Each row of the table is one of 17 crystals of two elements, and the columns give its volume per atom, shear modulus and Poisson's ratio. The numbers were calculated in VASP with PBE.

```
crystal     structure  volume per atom (Å³)  shear modulus (GPa)  Poisson's ratio
Zr3Al      Cu3Au type                 21.02                   56             0.26
Sn3As4          P-43m                 28.86                   20             0.26
YAl3       Cu3Au type                 19.31                   60             0.19
BaSr        CsCl type                 58.88                    6             0.27
ScIr3      Cu3Au type                 15.35                  114             0.30
NiIr3      Cu3Au type                 13.82                  153             0.28
Hf2Co    antifluorite                 19.58                   24             0.41
ZrW              Cmmm                 18.63                   48             0.37
Gd2O3           P-3m1                 14.47                   40             0.36
TiO2         I4_1/amd                 11.70                   55             0.36
OsO3        ReO3 type                 13.45                  116             0.29
AuPt        CsCl type                 16.77                   29             0.43
Ca2Si    antifluorite                 30.71                   25             0.23
Mg2Pb    antifluorite                 27.56                   19             0.26
TeSe5              C2                 29.77                    7             0.23
GaAs           P4/mmm                 20.30                   15             0.37
VN            WC type                  8.62                  259             0.19
```

The volume per atom and the shear modulus mostly move in opposite directions: a larger volume per atom usually comes with a lower shear modulus. Compare Zr3Al with AuPt. Although Zr3Al has the larger volume per atom (21.02 Å³, against 16.77 Å³), its shear modulus of 56 GPa is higher than the 29 GPa of AuPt. The shear modulus ranges from 6 GPa for BaSr to 259 GPa for VN.